# Table of electron affinity and mean nearest-neighbour distance for films with (010) faces

For 14 films with (010) faces, electron affinity and mean nearest-neighbour distance were calculated with PBEsol in Quantum ESPRESSO 7.5 and are tabulated below.

| crystal | crystal structure | film | electron affinity (eV) | mean nearest-neighbour distance (Å) |
|---|---|---|---|---|
| Na2MnCl4(010) | Pbam | 5.9 Å | 3.28 | 2.5250 |
| GeSnO4(010) | Cmmm | 6.6 Å | 6.38 | 1.9245 |
| NaLiAl2O4(010) | C2/m | 7.1 Å | 2.17 | 1.9059 |
| SiGeO4(010) | P2_1/c | 4.3 Å | 5.48 | 1.7406 |
| GaIn3N4(010) | Cm | 6.9 Å | 4.78 | 1.9989 |
| CsO(010) | Immm | 12.7 Å | 1.11 | 2.1701 |
| AlGaInP3(010) | Cm | 7.9 Å | 4.19 | 2.3683 |
| Mg4CdO5(010) | Immm | 8.7 Å | 2.83 | 2.1246 |
| HfSnO4(010) | P2_1/m | 3.5 Å | 4.94 | 1.9835 |
| AlGaPN(010) | Cm | 5.2 Å | 4.00 | 1.9880 |
| HfSnS4(010) | Pc | 12.6 Å | 5.44 | 2.4914 |
| ZnSiN2(010) | Pna2_1 | 15.6 Å | 3.49 | 1.7919 |
| Zn2Cd3S5(010) | Cm | 5.9 Å | 3.96 | 2.3578 |
| Sc3AlInN5(010) | Imm2 | 9.0 Å | 3.16 | 2.1523 |

Values of electron affinity run from 1.11 eV (CsO(010)) up to 6.38 eV (GeSnO4(010)). No clear link between the electron affinity and the mean nearest-neighbour distance appears here.